### Calculated mean nearest-neighbour distance, density and band gap for crystals that contain oxygen

This file holds mean nearest-neighbour distance, density and band gap for 11 crystals that contain oxygen. The values come from rSCAN calculations run in VASP 6.6.1. Unlike the other values, the mean atomic mass does not come from the calculations. It is fixed by the formula.

| crystal | mean nearest-neighbour distance (Å) | mean atomic mass (u) | density (g/cm³) | band gap (eV) |
|---|---|---|---|---|
| VO2F (P4/mmm) | 1.83 | 25.5 | 3.402 | 0.000 |
| Rb2NbBiO6 (Fm-3m) | 2.21 | 56.9 | 6.657 | 0.446 |
| BaSr2CaSb2O (I4mm) | 2.83 | 87.5 | 4.622 | 1.210 |
| LiRePb2O6 (Fm-3m) | 2.09 | 70.4 | 9.418 | 1.413 |
| Ba2NaClO6 (Fm-3m) | 1.99 | 42.9 | 5.513 | 1.428 |
| K2PdO2 (Immm) | 2.27 | 43.3 | 4.214 | 1.677 |
| ScNbO4 (P-4m2) | 2.01 | 33.6 | 5.300 | 2.253 |
| BaTiO3 (Amm2) | 2.07 | 46.6 | 5.923 | 2.546 |
| GeO2 (P3_121) | 1.74 | 34.9 | 4.285 | 4.106 |
| KAlGeO4 (P31c) | 1.91 | 29.0 | 3.124 | 4.428 |
| SiCO4 (P2_1) | 1.41 | 17.3 | 2.737 | 7.302 |

Among these crystals, the density of LiRePb2O6 is highest, at 9.418 g/cm³. The density of SiCO4 is lowest, at 2.737 g/cm³. The table shows a trend. Where the mean atomic mass is higher, the density is mostly higher. Compare BaSr2CaSb2O and BaTiO3. BaSr2CaSb2O has the higher mean atomic mass, 87.5 u against 46.6 u. But its density is lower, 4.622 g/cm³ against 5.923 g/cm³. The atoms of BaSr2CaSb2O are heavier than those of BaTiO3. Yet BaSr2CaSb2O is the less dense one. The reason is volume. Each atom in BaSr2CaSb2O takes up 31.421 Å³, against 13.076 Å³ in BaTiO3. K2PdO2 and ScNbO4 are another exception. K2PdO2 has the higher mean atomic mass (43.3 u against 33.6 u), but its density is lower: 4.214 g/cm³ against 5.300 g/cm³. The density of K2PdO2 is lower than that of ScNbO4, even with heavier atoms. This comes from the space they take up. The volume per atom is 17.070 Å³ for K2PdO2 and 10.540 Å³ for ScNbO4.